### Calculated shortest interatomic distance and minimum direct gap for crystals that contain selenium

Listed are 10 crystals that contain selenium with their shortest interatomic distance and minimum direct gap, as calculated in the unnamed code with r2SCAN. Mean atomic masses were taken from the formulas and were not a result of the calculations.

| crystal | shortest distance (Å) | mean atomic mass (u) | minimum direct gap (eV) |
|---|---|---|---|
| BeSe (zinc blende) | 2.23 | 43.99 | 5.04 |
| Tl3VSe4 (I-43m) | 2.28 | 122.50 | 1.83 |
| SiSe2 (Ibam) | 2.28 | 62.01 | 2.43 |
| ZnSe (zinc blende) | 2.45 | 72.18 | 1.87 |
| LiNbSe2 (P6_3/mmc) | 2.62 | 64.45 | 1.42 |
| CdSe (wurtzite) | 2.65 | 95.69 | 1.11 |
| LuCuSe2 (R-3m) | 2.71 | 99.11 | 1.77 |
| ScAgSe2 (P-3m1) | 2.72 | 77.69 | 1.51 |
| MgSe (rock salt) | 2.74 | 51.64 | 3.44 |
| PbSe (rock salt) | 3.09 | 143.09 | 0.67 |

- Of the crystals listed, BeSe had the largest minimum direct gap, 5.04 eV, and PbSe the smallest minimum direct gap, 0.67 eV.
- Where the mean atomic mass was higher, the minimum direct gap was mostly smaller.
- Against this tendency, Tl3VSe4 had a higher mean atomic mass than LiNbSe2 (122.50 u and 64.45 u) but a larger minimum direct gap (1.83 eV and 1.42 eV).